I calculated the volume per atom, effective hole mass, density and minimum direct gap of 10 crystals of space group R3m with TPSS in VASP 6.6.1, and the results are in the table below.

| crystal | volume per atom (Å³) | hole mass (mₑ) | density (g/cm³) | minimum direct gap (eV) |
|---|---|---|---|---|
| SiC | 10.391 | 0.61 | 3.204 | 3.204 |
| AlPN2 | 10.458 | 0.42 | 3.413 | 1.580 |
| Al2SbAs | 26.491 | 0.21 | 3.928 | 0.631 |
| Sc2AlGaN4 | 10.264 | 0.62 | 4.907 | 1.493 |
| Si2GeN4 | 8.867 | 0.86 | 4.945 | 2.743 |
| MgHgTeSe | 31.723 | 0.12 | 5.646 | 0.373 |
| GeC | 12.357 | 0.36 | 5.687 | 2.929 |
| InBN2 | 10.679 | 0.27 | 5.973 | 0.653 |
| SnC | 16.423 | 0.14 | 6.609 | 0.575 |
| AlBiO3 | 11.170 | 1.39 | 8.443 | 2.821 |

Crystals with a larger volume per atom mostly have a smaller effective hole mass. Compare AlBiO3 and SiC: the volume per atom is larger for AlBiO3 (11.170 Å³, against 10.391 Å³), but the effective hole mass is larger (1.39 mₑ, against 0.61 mₑ). The smallest volume per atom belongs to Si2GeN4, at 8.867 Å³. The largest belongs to MgHgTeSe, at 31.723 Å³. On average, the volume per atom is 10.067 Å³ for the 4 crystals that contain nitrogen and 18.093 Å³ for the remaining ones. The volume per atom rises steadily along the series SiC 10.391 Å³, GeC 12.357 Å³, SnC 16.423 Å³, in which one element descends its group of the periodic table.